### Calculated Debye temperature, volume per atom and Young's modulus of crystals that contain tungsten

Consider 7 crystals that contain tungsten. For each of them, Debye temperature, volume per atom and Young's modulus were calculated with CHGNet 0.3.0, using the chgnet package, and the results are collected in the table.

| crystal | structure | elastic Debye temperature (K) | volume per atom (Å³) | Young's modulus (GPa) |
|---|---|---|---|---|
| TaW2 | Fmmm | 206.6 | 16.780 | 126.2 |
| TaWO5 | Amm2 | 354.9 | 14.175 | 133.4 |
| TiWO5 | Pmn2_1 | 394.5 | 13.547 | 117.2 |
| HfWO5 | Pmma | 446.8 | 13.039 | 211.6 |
| ZnCdW2O8 | P2 | 270.4 | 12.445 | 72.2 |
| WGeO5 | Pmma | 512.9 | 11.388 | 222.2 |
| WC | WC type | 310.5 | 10.615 | 173.6 |

As a rule, though not without exceptions, a higher Debye temperature goes together with a higher Young's modulus in this table. Against the tendency, TiWO5 combines a higher Debye temperature than WC (394.5 K against 310.5 K) with a Young's modulus that is lower (117.2 GPa against 173.6 GPa). Reading down the column, WGeO5 has the highest Debye temperature, 512.9 K, and TaW2 the lowest, 206.6 K.